For 10 point defects in crystals that contain selenium, the maximum gap near the Fermi level and maximum shift of a host atom were calculated with PBE+D3(BJ) in VASP and collected in the table below.

| crystal | crystal structure | defect | max. gap near the Fermi level (eV) | max. shift of a host atom (Å) |
|---|---|---|---|---|
| Al2TeSe | R3m | Te-on-Se antisite, cell of 28 atoms | 0.79 | 0.14 |
| Sn4Se3S5 | Pm | Se-on-Sn antisite (site 3 of 4), cell of 24 atoms | 0.66 | 0.06 |
| HfSe2 | CdI2 type | Se vacancy, −1.5% biaxial strain in the (0001) plane, cell of 26 atoms | 0.49 | 0.28 |
| GaIn5Se5S | P3m1 | Se vacancy (site 3 of 5), cell of 35 atoms | 0.49 | 0.37 |
| WMoSeS3 | P3m1 | Se-on-Mo antisite, cell of 24 atoms | 0.43 | 0.20 |
| SiSnSe2S2 | Pm | S vacancy (next to 1 Si and 2 Sn), cell of 23 atoms | 0.39 | 0.71 |
| Mo2TeSe3 | P3m1 | Li interstitial, cell of 25 atoms | 0.38 | 0.10 |
| In4Se3S | P3m1 | Se interstitial, cell of 33 atoms | 0.37 | 1.68 |
| Bi2Sb2Te3Se3 | Pm | Se vacancy (next to 2 Bi and 4 Sb), cell of 29 atoms | 0.35 | 0.49 |
| GaIn3Se3S | P3m1 | In vacancy (next to 1 In and 3 Se), cell of 31 atoms | 0.31 | 1.24 |

A larger maximum shift of a host atom tended to go with a smaller maximum gap near the Fermi level in this table. An example that did not follow was the Se vacancy in GaIn5Se5S against the Li interstitial in Mo2TeSe3. The maximum shift of a host atom was 0.37 Å for the Se vacancy in GaIn5Se5S and 0.10 Å for the Li interstitial in Mo2TeSe3, yet the maximum gap near the Fermi level of the Se vacancy in GaIn5Se5S (0.49 eV) was larger than that of the Li interstitial in Mo2TeSe3 (0.38 eV). The Se interstitial in In4Se3S came out with the largest maximum shift of a host atom (1.68 Å), while the Se-on-Sn antisite in Sn4Se3S5 had the smallest (0.06 Å).